This table contains calculated degree of spin polarisation near the Fermi level and degree of spin polarisation near the Fermi level for 6 crystals that contain copper. Method: PBE. Code: VASP 6.6.1. Mean atomic masses are derived from the formulas, not from the calculations.

<table>
<tr><th>crystal</th><th>degree of spin polarisation (%)</th><th>mean atomic mass (u)</th><th>degree of spin polarisation (%)</th></tr>
<tr><td>Nd2CuO4 (I4/mmm)</td><td>94.2</td><td>59.43</td><td>94.8</td></tr>
<tr><td>ZnCuSn2O6 (R3)</td><td>99.6</td><td>46.23</td><td>100.0</td></tr>
<tr><td>AlCoCu (P3m1)</td><td>49.4</td><td>49.82</td><td>50.1</td></tr>
<tr><td>ZnCuO2 (P3m1)</td><td>35.0</td><td>40.23</td><td>39.1</td></tr>
<tr><td>Cu2GeSnO6 (R3)</td><td>99.9</td><td>41.44</td><td>100.0</td></tr>
<tr><td>CdCuSn2O6 (R3)</td><td>99.9</td><td>50.94</td><td>100.0</td></tr>
</table>

Averaged over the 3 crystals that contain tin, the degree of spin polarisation near the Fermi level is 100.0 %. The average over the others is 61.3 %. A higher degree of spin polarisation near the Fermi level mostly goes with a higher degree of spin polarisation near the Fermi level in these crystals.